**Calculated density, density of states near the Fermi level and minimum optical phonon frequency of crystals that contain platinum**

The table lists 10 crystals that contain platinum. For each, it gives the density, density of states near the Fermi level and minimum optical phonon frequency. The values were calculated with r2SCAN in GPAW.

```
crystal     structure  density (g/cm³)  DOS within 0.2 eV of the Fermi level (states/eV per atom)  min. optical phonon at Γ (cm⁻¹)
Hg2Pt          P4/mmm             14.7                                                      0.326                               53
CaPt2     cubic Laves             12.7                                                      0.643                               69
Pt3Sn      Cu3Au type             17.8                                                      0.273                               87
HgPt3      Cu3Au type             19.8                                                      0.919                               97
LiIn2Pt       Heusler             10.2                                                      0.230                              110
PtW2         fluorite             16.9                                                      1.214                              121
MnPtSb   half-Heusler             10.3                                                      0.298                              159
LiAl2Pt       Heusler              7.6                                                      0.228                              195
Al2Pt    antifluorite              8.0                                                      0.373                              236
LiPtSi   half-Heusler              8.2                                                      0.422                              252
```

We saw a tendency in the table. Where the minimum optical phonon frequency was higher, the density was mostly lower. The tendency failed for HgPt3 and Hg2Pt. HgPt3 had a higher minimum optical phonon frequency (97 cm⁻¹ against 53 cm⁻¹). But its density of 19.8 g/cm³ was higher than the 14.7 g/cm³ of Hg2Pt.